**Sheets that contain bismuth, calculated layer spacing and band gap**

Using VASP with rev-vdW-DF2, we computed the layer spacing and band gap of 13 sheets that contain bismuth. The table gives the values.

| crystal | form | layer spacing (Å) | band gap (eV) |
|---|---|---|---|
| GeBiSbS4 | turned 180°, S over Ge | 12.86 | 0.000 |
| GeBiSbTe4 | turned 180°, Te over Te | 15.20 | 0.000 |
| GeBi2Te2S2 | 2 layers | 13.34 | 0.000 |
| GeBi2Se4 | 2 layers | 13.22 | 0.000 |
| MnBi2Te2S2 | 2 layers | 13.06 | 0.000 |
| GeBiSbSe4 | 2 layers | 13.15 | 0.000 |
| NbBiCl | 3 layers | 7.69 | 0.000 |
| SnBi2Te2Se2 | 2 layers | 13.74 | 0.000 |
| BiTeCl | 3 layers | 6.30 | 0.233 |
| BiSbTe3 | 3 layers | 10.23 | 0.340 |
| BiSbSe3 | turned 180°, Se over a deeper Se | 9.74 | 0.412 |
| NbSn2BiO6 | 2 layers | 6.66 | 1.978 |
| Bi2BrClO2 | 2 layers | 7.87 | 2.327 |

Crystals with a larger layer spacing mostly had a smaller band gap, though not in every case. An exception to this was found in BiSbTe3 compared with NbBiCl: 10.23 Å against 7.69 Å for the layer spacing, which is larger for BiSbTe3, but 0.340 eV against 0.000 eV for the band gap, which is larger for BiSbTe3. The layer spacing ranged from 6.30 Å for BiTeCl to 15.20 Å for GeBiSbTe4.